Density and mean nearest-neighbour distance of crystals of space group R-3

Here are 10 crystals of space group R-3, with their density and mean nearest-neighbour distance as calculated with WC using SIESTA 5.4.2. Mean atomic mass comes straight from the formula rather than from the calculations.

| crystal | mean atomic mass (u) | density (g/cm³) | mean nearest-neighbour distance (Å) |
|---|---|---|---|
| BaTiO3 | 46.64 | 5.5 | 2.0543 |
| MgGeH6 | 12.87 | 2.4 | 1.7284 |
| AlInTe3 | 104.92 | 5.9 | 2.8127 |
| ZnSnF6 | 37.26 | 4.7 | 2.0145 |
| CaGeH6 | 14.84 | 2.6 | 1.7654 |
| AlInS3 | 47.60 | 4.0 | 2.4402 |
| Li2NbVO6 | 25.37 | 4.2 | 1.9078 |
| AlInO3 | 37.96 | 5.9 | 1.9525 |
| AlInSe3 | 75.74 | 5.4 | 2.5859 |
| BaZrB2O6 | 34.62 | 4.4 | 1.5934 |

Looking at mean nearest-neighbour distance alone, AlInTe3 leads with 2.8127 Å, and BaZrB2O6 trails with 1.5934 Å. As a rule, mean atomic mass and mean nearest-neighbour distance rise together in this table. The tendency has exceptions, among them BaZrB2O6 and CaGeH6. Although the mean atomic mass of BaZrB2O6 is higher, at 34.62 u against 14.84 u, its mean nearest-neighbour distance is smaller: 1.5934 Å against 1.7654 Å.